## Densities across crystals that contain fluorine

Below are calculated values of the densities for 9 crystals that contain fluorine. The method throughout was PBE, run in VASP 6.6.1. The mean atomic mass is not a calculated result. It follows directly from the formula.

```
crystal,structure,mean atomic mass (u),density (g/cm³)
TlF3,ReO3 type,65.3,5.2
Ta3F2,R-3c,116.2,12.6
BeAg2F6,Fm-3m,37.6,5.7
Bi3F,Fm-3m,161.5,10.2
TaF4,Pm-3m,51.4,6.8
LuTi3F,Pm-3m,67.5,6.6
Li3SF,P6_3/mmc,14.4,2.0
SiF,CsCl type,23.5,2.8
LiF,Cc,13.0,2.8
```

Of the crystals listed, Ta3F2 has the highest density, at 12.6 g/cm³, whilst Li3SF has the lowest, at 2.0 g/cm³. Where the density is higher, the mean atomic mass is mostly higher as well, though not in every case. It does not hold for Ta3F2 against Bi3F: density 12.6 g/cm³ against 10.2 g/cm³, but mean atomic mass 116.2 u against 161.5 u, so the mean atomic mass of Ta3F2 is lower. Why is Bi3F less dense than Ta3F2 when its atoms are heavier? Its volume per atom is 26.4 Å³, against 15.3 Å³, and that more than cancels the extra mass.